# Calculated density of states near the Fermi level and maximum atomic spin moment of point defects in crystals that contain cobalt

Listed below are the density of states near the Fermi level and maximum atomic spin moment of 10 point defects in crystals that contain cobalt. All values were obtained from calculations with HSE06 in the unnamed plane-wave code. Prior to these calculations, all structures were relaxed with r2SCAN.

| crystal | crystal structure | defect | DOS within 0.4 eV of the Fermi level (states/eV per atom) | max. spin moment of an atom (μB) |
|---|---|---|---|---|
| CoPdO2 | R-3m | Co-on-Pd antisite, cell of 28 atoms | 0.096 | 2.52 |
| Co2B | I4/mcm | 25% P | 0.255 | 1.73 |
| Al6Co3NiRu2 | Pmmm | C interstitial, cell of 25 atoms | 0.207 | 1.13 |
| NbAlCo2 | Heusler | Co-on-Nb antisite, cell of 32 atoms | 0.253 | 2.34 |
| Co3Si | P6_3/mmc | Ga-doped, cell of 24 atoms | 0.308 | 1.80 |
| Co9Ge4B2 | I-42m | O interstitial, cell of 31 atoms | 0.171 | 1.52 |
| MnCo2Si | Heusler | Ga-doped, cell of 32 atoms | 0.339 | 3.48 |
| TaAlCo2 | Heusler | middle pair of Ir dopants, cell of 32 atoms | 0.155 | 1.54 |
| Co | fcc | Sb-doped, cell of 27 atoms | 0.408 | 2.00 |
| FeCo2Si | Heusler | Sb-doped, cell of 32 atoms | 0.114 | 3.34 |

The maximum atomic spin moment ranges from 1.13 μB for the C interstitial in Al6Co3NiRu2 to 3.48 μB for Ga-doped MnCo2Si. Within this table, the maximum atomic spin moment gives no clear indication of the density of states near the Fermi level.